# Comparison of crystals of space group Cm by band gaps

For 10 crystals of space group Cm, the table gives the band gaps. These are calculated values, obtained with rVV10 in VASP 6.6.1. The crystal structures were relaxed beforehand with PBE+D3(BJ), a different method from the one used for the values here. Unlike the other columns, the mean atomic mass comes from the formula alone and needs no calculation.

| crystal | mean atomic mass (u) | band gap (eV) |
|---|---|---|
| VWMo2SO7 | 47.6 | 0.00 |
| Mo2SeS3 | 61.2 | 0.69 |
| TiSn2Se2S4 | 63.5 | 0.00 |
| CdSn5O6 | 66.8 | 0.36 |
| Ta2PdSeS5 | 78.6 | 0.00 |
| Hf2Sn2Se3S5 | 82.6 | 0.00 |
| W2MoSe2S4 | 83.3 | 0.77 |
| WMoSe2S2 | 83.6 | 0.75 |
| Hf3SeS5 | 86.1 | 0.72 |
| W4Te3Se5 | 126.1 | 0.77 |

Hf2Sn2Se3S5 and W2MoSe2S4 have nearly the same mean atomic mass (82.6 u and 83.3 u), but their band gaps differ clearly: 0.00 eV against 0.77 eV. By and large, the mean atomic mass and the band gap rise together here: where the mean atomic mass is higher, the band gap is usually larger too. Compare Hf2Sn2Se3S5 with Mo2SeS3. The mean atomic mass is 82.6 u for Hf2Sn2Se3S5 and 61.2 u for Mo2SeS3, so Hf2Sn2Se3S5 has the higher mean atomic mass. Even so, its band gap is smaller: 0.00 eV against 0.69 eV. The 3 crystals that contain tin have a mean band gap of 0.12 eV. The others average 0.53 eV.